# The density of states near the Fermi level and net spin moment per atom of crystals that contain silicon from calculation

Gathered in the table are 11 crystals that contain silicon, together with their density of states near the Fermi level and net spin moment per atom as calculated with Quantum ESPRESSO 7.5 using PBE. Before these calculations, all structures were relaxed using PBEsol. Calculations of this kind do not show whether all of these crystals can be made, and some of them exist only on paper.

```
crystal	DOS within 0.2 eV of the Fermi level (states/eV per atom)	net moment per atom (μB)
CrFe2Si (Heusler)	1.314	0.50
ZrVCoSi2 (I-4m2)	0.693	0.38
Co5Si3Ge2 (P4/mmm)	0.614	0.27
ZrVIrSi2 (I-4m2)	0.609	0.44
VPt4Si3 (Pm)	0.571	0.23
CoPt5Si2Ge (Pm)	0.514	0.08
CoPtRu2Si4 (Pm)	0.286	0.02
La2FeSiO6 (P4/mmm)	0.214	0.27
La2MnSiO6 (P4/mmm)	0.213	0.33
La2CoSiO6 (P4/mmm)	0.204	0.14
La2NiSiO6 (P4/mmm)	0.165	0.05
```

At one end of the range of net spin moments per atom stands CrFe2Si with 0.50 μB, at the other CoPtRu2Si4 with 0.02 μB. On the whole, the density of states near the Fermi level and the net spin moment per atom rise together: where the density of states near the Fermi level is higher, the net spin moment per atom is usually larger too. A counterexample is provided by VPt4Si3, whose density of states near the Fermi level is higher than that of La2MnSiO6 (0.571 states/eV per atom against 0.213 states/eV per atom) while its net spin moment per atom is smaller (0.23 μB against 0.33 μB). For the 3 crystals that contain platinum, the mean net spin moment per atom comes to 0.11 μB, and for the remaining crystals to 0.30 μB.